The Fermi velocity and volume per atom given here for 6 crystals of space group P-4m2 were calculated, with r2SCAN as the method and VASP as the code.

| crystal | mean Fermi velocity (×10⁵ m/s) | volume per atom (Å³) |
|---|---|---|
| BSbN2 | 4.3 | 10.373 |
| HfMoC2 | 4.2 | 14.111 |
| Al2TeC | 3.7 | 18.764 |
| TaSiGe2 | 3.4 | 23.181 |
| ZnCuS2 | 3.4 | 18.390 |
| ZrSiGe2 | 3.1 | 25.022 |

The largest volume per atom belongs to ZrSiGe2, at 25.022 Å³. The smallest belongs to BSbN2, at 10.373 Å³. In most cases, the crystal with the higher Fermi velocity has the smaller volume per atom. An example that does not fit is Al2TeC, whose Fermi velocity (3.7 ×10⁵ m/s) is higher than that of ZnCuS2 (3.4 ×10⁵ m/s), although its volume per atom (18.764 Å³) is larger than that of ZnCuS2 (18.390 Å³).